Below are calculated values of the formation energy and net spin moment per atom for 15 crystals that contain fluorine. The method is PBE+U, and the program is VASP. The column with the mean atomic mass is not a computed result. It is derived from the formula.

| crystal | structure | formation energy (eV/atom) | net moment per atom (μB) | mean atomic mass (u) |
|---|---|---|---|---|
| Cs3MnF6 | P-1 | −2.97 | 0.40 | 57 |
| Mn2BO3F | Pnma | −2.56 | 0.00 | 27 |
| BaCr2F8 | I422 | −3.14 | 0.55 | 36 |
| TlFeO2F2 | P-1 | −1.79 | 0.00 | 55 |
| Mn5AgF12 | Cmmm | −2.73 | 1.33 | 34 |
| RbMn3F12 | I4/m | −2.26 | 0.62 | 30 |
| BaFeAgF6 | P-31c | −2.88 | 0.56 | 46 |
| Cs3MnCo2F9 | P6_3/mmc | −2.76 | 0.00 | 50 |
| CsK2CoF5 | P4/mbm | −2.72 | 0.33 | 41 |
| K2AlCoF7 | Imma | −3.22 | 0.00 | 27 |
| LiMnF4 | Pbcn | −2.94 | 0.67 | 23 |
| VFeF6 | P4_2/mcm | −2.79 | 0.38 | 28 |
| Rb2VTlF6 | P-1 | −2.96 | 0.20 | 54 |
| CsK2Gd3F12 | Cm | −3.91 | 1.17 | 51 |
| Cs2ZrMn3F12 | R-3m | −3.33 | 0.28 | 42 |

No clear link between the net spin moment per atom and the formation energy can be seen here.